The table below collects the formation energy, maximum zone-centre phonon frequency without LO shift, elastic constant C12 and Young's modulus of 9 crystals of four elements, all of which were calculated with SevenNet-l3i5+D3(BJ) in SevenNet 0.13.0.

```
crystal             formation energy (eV/atom)  max. phonon at Γ, no LO shift (cm⁻¹)  C12 (GPa)  Young's modulus (GPa)
Li2TaNbO6 (P4mm)                         -2.53                                932.45         45                 154.83
NaLiTa2O6 (P4/mmm)                       -2.63                                904.59         74                 261.47
Li2TaNbO6 (R-3)                          -2.61                                875.92         64                 207.15
GaIn4BN6 (P3)                            -0.14                                832.34        107                 162.35
Mg2GeSnO6 (R3)                           -2.17                                698.13        124                 241.97
Ba2SnPbF8 (P4mm)                         -3.17                                433.37          2                  33.13
Li2CdGeSe4 (I-42m)                       -0.75                                370.64         38                  32.50
RbLiBrCl (R3m)                           -1.87                                275.16         20                  18.55
Cd3HgTe2Se2 (P3m1)                       -0.37                                182.31         39                  27.86
```

The elastic constant C12 and the Young's modulus broadly move together in this set, so that crystals with a higher elastic constant C12 mostly show a higher Young's modulus as well. Cd3HgTe2Se2 runs against this tendency: its elastic constant C12 of 39 GPa is higher than that of Ba2SnPbF8 (2 GPa), yet its Young's modulus, 27.86 GPa, is lower than the 33.13 GPa found for Ba2SnPbF8. The highest elastic constant C12 in the table is found for Mg2GeSnO6, namely 124 GPa, and the lowest for Ba2SnPbF8, namely 2 GPa. Taken as a group, the 4 crystals that contain oxygen show a mean elastic constant C12 of 77 GPa, compared with 41 GPa for the others.